**Mean nearest-neighbour distance and ionisation energy in films that contain arsenic, computed values**

Calculated values only: mean nearest-neighbour distance and ionisation energy of 14 films that contain arsenic, obtained with the unnamed plane-wave code at the r2SCAN level.

```
crystal           crystal structure                    film  mean nearest-neighbour distance (Å)  ionisation energy (eV)
Al3SbAs2(11-20)                P3m1                  10.3 Å                                2.475                    5.28
RuAs2(010)                     Pnnm                  12.3 Å                                2.421                    5.26
CdPbAsP(010)                     Cc                  12.9 Å                                2.593                    5.11
CsRb4Ca2As3(100)             I4/mmm                  10.9 Å                                3.293                    1.85
Sr2Au2AsP(11-20)              P-6m2                   6.6 Å                                2.688                    3.94
BAs(110)                zinc blende                  15.2 Å                                2.049                    5.28
AlGa2As3(100)                  Imm2                   8.0 Å                                2.432                    5.37
CoAs2O6(11-20)                P-31m                   9.6 Å                                1.809                    6.74
Cd2Ge2BiAs3(110)                  –  8 Å, Bi at the surface                                2.504                    4.59
Ga5As3P2(11-20)                 R3m                   3.9 Å                                2.338                    5.61
InAs(110)               zinc blende                  19.4 Å                                2.633                    5.07
In5AsP3N(010)                  Imm2                   4.1 Å                                2.383                    5.14
GaAs(10-10)                wurtzite                   7.0 Å                                2.400                    5.20
AlGaBAs3(11-20)                P3m1                   7.7 Å                                2.239                    5.33
```

In general, the ionisation energy falls as the mean nearest-neighbour distance rises, with a few departures. Not every pair fits. Al3SbAs2(11-20) has 2.475 Å for the mean nearest-neighbour distance and In5AsP3N(010) has 2.383 Å, but the ionisation energy of Al3SbAs2(11-20) (5.28 eV) is higher than that of In5AsP3N(010) (5.14 eV). Between CsRb4Ca2As3(100) (1.85 eV) and CoAs2O6(11-20) (6.74 eV) lies the whole spread of ionisation energy in this table.